## Calculated mean nearest-neighbour distance, Poisson's ratio, linear thermal expansion coefficient at 300 K and heat capacity at 300 K of crystals of space group P4/mmm

The table lists the mean nearest-neighbour distance, Poisson's ratio, linear thermal expansion coefficient at 300 K and heat capacity at 300 K of 8 crystals of space group P4/mmm, calculated with PBEsol in Quantum ESPRESSO.

```
crystal	mean nearest-neighbour distance (Å)	Poisson's ratio	linear thermal expansion at 300 K (×10⁻⁶/K)	isobaric heat capacity at 300 K (J/(K·mol of atoms))
K2NiCl4	2.46	0.247	43.3	24.69
CsRbI2	3.74	0.303	41.4	26.33
SrCaTe2	3.23	0.244	15.9	24.85
Mg4SiGe	2.74	0.185	14.7	23.23
Y2SbP	2.94	0.243	11.7	24.18
AlCuIr2	2.57	0.318	8.2	23.78
Al2RhIr	2.58	0.304	8.2	22.75
ZrTiC2	2.24	0.211	6.2	18.49
```

Where the heat capacity at 300 K is higher, the mean nearest-neighbour distance is usually larger too. Compare K2NiCl4 and Mg4SiGe: heat capacity at 300 K 24.69 J/(K·mol of atoms) and 23.23 J/(K·mol of atoms), mean nearest-neighbour distance 2.46 Å and 2.74 Å. Despite the higher heat capacity at 300 K, K2NiCl4 has the smaller mean nearest-neighbour distance. CsRbI2 has the largest mean nearest-neighbour distance in the table (3.74 Å), and ZrTiC2 has the smallest mean nearest-neighbour distance (2.24 Å). For K2NiCl4 and SrCaTe2 the heat capacity at 300 K nearly matches (24.69 J/(K·mol of atoms), 24.85 J/(K·mol of atoms)), while the mean nearest-neighbour distance clearly does not (2.46 Å, 3.23 Å).